### Properties of crystals that contain oxygen: volume per atom and minimum direct gap

Calculations with BLYP+D3 in SIESTA supplied the volume per atom and minimum direct gap shown below for 7 crystals that contain oxygen.

| crystal | structure | volume per atom (Å³) | minimum direct gap (eV) |
|---|---|---|---|
| SiO2 | rutile | 8.2 | 4.871 |
| ZnO | rock salt | 10.1 | 2.139 |
| Al2GaInO6 | R3 | 10.3 | 2.987 |
| MgZn3O4 | Pmm2 | 12.5 | 1.429 |
| Mg2Zn3Cd2O7 | R3m | 13.8 | 0.230 |
| Rb2K2Br2O | I4/mmm | 36.1 | 0.915 |
| Cs2Rb2Br2O | I4/mmm | 42.0 | 0.211 |

No crystal in the table exceeds the volume per atom of Cs2Rb2Br2O, which is 42.0 Å³, and none falls below that of SiO2, which is 8.2 Å³. Crystals with a larger minimum direct gap tend to have a smaller volume per atom, although the relation is not strict. Compared with ZnO, Al2GaInO6 has the larger minimum direct gap (2.987 eV against 2.139 eV) and yet the larger volume per atom (10.3 Å³ against 10.1 Å³). Crystals that contain zinc, 3 in number, show a mean volume per atom of 12.1 Å³, compared with 24.1 Å³ for the rest.